## Computed values of Poisson's ratio and minimum direct gap: crystals that contain magnesium

Listed below are 14 crystals that contain magnesium with their Poisson's ratio and minimum direct gap, as obtained from PBEsol calculations in VASP.

```
crystal             structure  Poisson's ratio  minimum direct gap (eV)
MgHg2S3                  Imm2            0.374                    0.537
CsKMgS2                 P-4m2            0.369                    2.261
Mg3CdTeS3                P3m1            0.364                    0.892
Mg3Te2S                 I-4m2            0.362                    2.018
Mg2TeSe                Pmn2_1            0.361                    1.888
MgHgTeSe                 Pmm2            0.360                    0.417
Mg3Zn2CdTe6              P31m            0.342                    1.287
MgAgF3       cubic perovskite            0.307                    2.546
MgSiO3                   Imm2            0.305                    4.557
MgCdO2                 P4/mmm            0.298                    2.000
MgZnGeO4                 Imma            0.296                    1.880
MgGa2Se4                I-42m            0.295                    1.129
Mg3Te2Se                 Immm            0.230                    0.455
MgWO4                    Cmcm            0.227                    4.652
```

In this set, the minimum direct gap shows no clear dependence on the Poisson's ratio. The 4 crystals that contain sulfur have a mean Poisson's ratio of 0.367, the remaining ones a mean of 0.302. Mg3Te2Se and MgWO4 have nearly the same Poisson's ratio (0.230 and 0.227), but their minimum direct gap differs clearly: 0.455 eV and 4.652 eV. The Poisson's ratio is highest for MgHg2S3 (0.374) and lowest for MgWO4 (0.227).